We calculated the Fermi velocity, degree of spin polarisation near the Fermi level, lattice parameter a and net spin moment per atom of 10 crystals of the CsCl type with PBEsol. The runs were done in SIESTA 5.4.2. The table below collects the results.

```
crystal  mean Fermi velocity (×10⁵ m/s)  degree of spin polarisation (%)   a (Å)  net moment per atom (μB)
VFe                                2.93                            62.35  2.8466                     0.394
MnZn                               3.11                            50.43  2.9304                     1.393
CoGe                               3.00                            47.52  2.8888                     0.314
MnFe                               3.32                            45.27  2.7769                     1.538
FeMo                               3.82                            45.22  2.9787                     0.956
CoCu                               3.21                            69.34  2.7955                     0.731
NiPd                               2.76                            58.55  2.9341                     0.481
FeRu                               3.81                            14.85  2.9247                     1.488
BeCo                               3.66                            49.82  2.5436                     0.187
CoAg                               3.21                            71.55  3.0236                     0.841
```

No systematic dependence of the lattice parameter a on the net spin moment per atom appears in these data. Among these crystals, the lattice parameter a is largest for CoAg (3.0236 Å). It is smallest for BeCo (2.5436 Å).